Crystals that contain indium: mean nearest-neighbour distance and band gap

For 9 crystals that contain indium, we calculated the mean nearest-neighbour distance and band gap with r2SCAN+D3(BJ)+SOC, using the unnamed plane-wave code. The results are collected in the table below. No calculation was needed for the mean atomic mass, which is given by the formula.

<table>
<tr><th>crystal</th><th>structure</th><th>mean nearest-neighbour distance (Å)</th><th>band gap (eV)</th><th>mean atomic mass (u)</th></tr>
<tr><td>InAlN2</td><td>Pmn2_1</td><td>1.9400</td><td>1.5</td><td>42</td></tr>
<tr><td>AlInCu2SeS3</td><td>P1</td><td>2.3111</td><td>1.1</td><td>56</td></tr>
<tr><td>Cs2InAgF6</td><td>Fm-3m</td><td>2.3384</td><td>2.7</td><td>60</td></tr>
<tr><td>InP</td><td>R-3m</td><td>2.3841</td><td>0.8</td><td>73</td></tr>
<tr><td>AlInP2</td><td>Pmn2_1</td><td>2.3984</td><td>1.8</td><td>51</td></tr>
<tr><td>InAlSb2</td><td>Pmn2_1</td><td>2.6940</td><td>0.7</td><td>96</td></tr>
<tr><td>Cs2InAgCl6</td><td>Fm-3m</td><td>2.7790</td><td>1.6</td><td>70</td></tr>
<tr><td>InPt3</td><td>Cu3Au type</td><td>2.8239</td><td>0.0</td><td>175</td></tr>
<tr><td>InAg6Sn</td><td>Pmm2</td><td>2.8915</td><td>0.0</td><td>110</td></tr>
</table>

The mean nearest-neighbour distance ranges from 1.9400 Å for InAlN2 to 2.8915 Å for InAg6Sn. In most cases, the crystal with the higher mean atomic mass also has the larger mean nearest-neighbour distance. An example that does not fit is Cs2InAgF6, whose mean atomic mass (60 u) is higher than that of AlInP2 (51 u), although its mean nearest-neighbour distance (2.3384 Å) is smaller than that of AlInP2 (2.3984 Å).

Calculations of this kind do not show whether all of these crystals can be made, and some of them exist only on paper.